Computed density and mean nearest-neighbour distance of selected crystals of two elements

Each row of the table is one of 12 crystals of two elements. The columns give the density and mean nearest-neighbour distance. All entries were obtained with RPBE in ABINIT.

| crystal | structure | density (g/cm³) | mean nearest-neighbour distance (Å) |
|---|---|---|---|
| ScB12 | Fm-3m | 2.84 | 1.7768 |
| HfB12 | Fm-3m | 5.07 | 1.7622 |
| BaO | rock salt | 5.64 | 2.8266 |
| NiSe | NiAs type | 7.10 | 2.5364 |
| AlAs | zinc blende | 3.52 | 2.4983 |
| ZrB12 | Fm-3m | 3.61 | 1.7683 |
| InAs | wurtzite | 5.14 | 2.7071 |
| YB12 | Fm-3m | 3.44 | 1.8061 |
| TiB2 | P6/mmm | 4.41 | 1.9729 |
| ZrRu | CsCl type | 8.96 | 2.8504 |
| YbTe | rock salt | 7.64 | 3.1967 |
| InSb | wurtzite | 5.18 | 2.9063 |

Crystals with a higher density mostly have a larger mean nearest-neighbour distance as well. HfB12 and AlAs go against this tendency. HfB12 has the higher density, 5.07 g/cm³ against 3.52 g/cm³. Yet its mean nearest-neighbour distance is smaller, 1.7622 Å against 2.4983 Å. HfB12 and InAs have nearly the same density, 5.07 g/cm³ and 5.14 g/cm³. Their mean nearest-neighbour distances differ clearly, 1.7622 Å against 2.7071 Å.